### Calculated Poisson's ratio and longitudinal speed of sound of crystals that contain barium

MACE-MPA-0 calculations performed in MACE provide the Poisson's ratio and longitudinal speed of sound of the 17 crystals that contain barium collected here.

| crystal | structure | Poisson's ratio | longitudinal speed of sound (km/s) |
|---|---|---|---|
| BaS | rock salt | 0.2575 | 4.33 |
| BaSr2Ta3O9 | Cmmm | 0.3216 | 5.76 |
| BaSrI2O | Ima2 | 0.3429 | 2.86 |
| Ba2NbPbO6 | P4/mmm | 0.2978 | 5.19 |
| Ba2SrHf2TiO9 | Cmmm | 0.2501 | 6.38 |
| Ba3Al3SiGe2 | R32 | 0.2048 | 4.27 |
| Ba6SiGeO10 | I-42m | 0.2993 | 4.61 |
| BaSc2HfO6 | Pmc2_1 | 0.3175 | 5.96 |
| BaSrTaSnO6 | P4/mmm | 0.2130 | 5.13 |
| Ba2Cu3O5 | Cmmm | 0.2813 | 5.10 |
| BaSr2PbO | P4/mmm | 0.2217 | 3.65 |
| BaSrTi2O6 | Fm-3m | 0.2441 | 7.63 |
| BaTiAl2O6 | R-3 | 0.3174 | 6.37 |
| Ba2Sn3PbO9 | P4/mmm | 0.2520 | 5.69 |
| Ba2TiSiO6 | Fm-3m | 0.2400 | 7.47 |
| BaSc2Si2O8 | P-3c1 | 0.3329 | 5.69 |
| Ba2Sc4ZrNbO12 | Pm | 0.3206 | 6.49 |

- No clear relation between Poisson's ratio and longitudinal speed of sound is apparent in this table.
- The Poisson's ratio ranges from 0.2048 for Ba3Al3SiGe2 to 0.3429 for BaSrI2O.
- Separating the 3 crystals that contain scandium from the others gives mean Poisson's ratios of 0.3237 and 0.2674, respectively.